Computed net spin moment per atom and work function of films with (0001) faces

For 12 films with (0001) faces, the net spin moment per atom and work function were calculated with PBEsol in VASP and collected in the table below.

| crystal | crystal structure | film | net moment per atom (μB) | work function (eV) |
|---|---|---|---|---|
| Sm(0001) | hcp | 8.9 Å | 6.544 | 2.98 |
| Co3Rh2(0001) | – | 10 Å, Rh at the surface | 1.162 | 5.37 |
| CrSn2(0001) | P6_222 | 7.4 Å | 1.073 | 4.20 |
| Co3Cu2(0001) | – | 10 Å, Cu at the surface | 0.951 | 5.08 |
| Co2Ru(0001) | – | 12 Å, Ru at the surface | 0.910 | 5.35 |
| Ni(0001) | – | 12 Å, Ni at the surface | 0.629 | 5.23 |
| Ce2O3(0001) | P-3m1 | 17.8 Å | 0.400 | 2.61 |
| Ni3Au2(0001) | – | 10 Å, Au at the surface | 0.345 | 5.08 |
| La3Ce2(0001) | – | 15 Å, Ce at the surface | 0.340 | 3.27 |
| Ce2SeO2(0001) | – | 12 Å, Se at the surface | 0.336 | 5.39 |
| Al2CoCu2(0001) | – | 10 Å, Co at the surface | 0.318 | 4.39 |
| VGe2(0001) | P6_222 | 8.8 Å | 0.269 | 4.32 |

The work function ranged from 2.61 eV for Ce2O3(0001) to 5.39 eV for Ce2SeO2(0001). Knowing the work function of a crystal here gave no clear indication of its net spin moment per atom. The 4 crystals that contain cobalt had a mean work function of 5.05 eV, the others one of 4.13 eV.